### A comparison of density of states near the Fermi level, volume per atom and density for crystals that contain platinum

Using HSE06 in the unnamed plane-wave code, the density of states near the Fermi level, volume per atom and density were calculated for 13 crystals that contain platinum, and these values make up the table below.

```
crystal   structure  DOS within 0.2 eV of the Fermi level (states/eV per atom)  volume per atom (Å³)  density (g/cm³)
Pt3Rh        P4/mmm                                                      1.163                14.745             19.4
PdPt         P4/mmm                                                      1.141                14.922             16.8
Pt3Ir        P4/mmm                                                      1.010                14.864             21.7
AgPt3        I4/mmm                                                      0.908                15.573             18.5
Pt5Mo         P-62m                                                      0.872                15.062             19.7
VPt            Pmma                                                      0.746                13.812             14.8
LiPt8        I4/mmm                                                      0.612                14.669             19.7
Sr2LiPt         R3m                                                      0.562                33.123              4.7
Sr2CdPt         R3m                                                      0.518                36.794              5.4
Au2Pt          Immm                                                      0.283                16.674             19.6
Pt2W         I4/mmm                                                      0.217                15.330             20.7
Pt2Si        I4/mmm                                                      0.205                15.329             15.1
CoPtSiGe     Pmn2_1                                                      0.113                13.816             10.7
```

The volume per atom ranges from 13.812 Å³ for VPt, which has the smallest volume per atom, up to 36.794 Å³ for Sr2CdPt, which has the largest volume per atom. Comparing the density of states near the Fermi level with the volume per atom, no clear relation between the two can be seen for these crystals.